# The bulk modulus, elastic constant C44 and Young's modulus of crystals of space group P3m1

In the following table, 12 crystals of space group P3m1 are compared by their bulk modulus, elastic constant C44 and Young's modulus, each value calculated with r2SCAN in GPAW.

```
crystal    bulk modulus (GPa)  C44 (GPa)  Young's modulus (GPa)
Zn3HgSeS3                  68       22.4                  71.15
AlIn2As3                   64       29.2                  85.26
ZnCdHgS3                   64       16.7                  52.34
Cd3HgSeS3                  58       13.3                  43.09
AlInSbAs                   56       24.0                  76.52
SrAlGeH                    54       41.7                 102.45
SrGaGeH                    53       40.6                 101.92
Cd3TeSeS                   50       12.8                  41.77
Hg3TeS2                    49        9.6                  34.05
BaGaGeH                    49       40.3                  92.19
Zn2CdTe3                   46       17.8                  53.78
ZnCdHgTe3                  43       14.6                  44.01
```

- The bulk modulus spans from 43 GPa for ZnCdHgTe3 up to 68 GPa for Zn3HgSeS3.
- As far as this table shows, the Young's modulus cannot be told from the bulk modulus.
- Averaged over the 4 crystals that contain tellurium, the bulk modulus is 47 GPa. For the remaining crystals the mean is 58 GPa.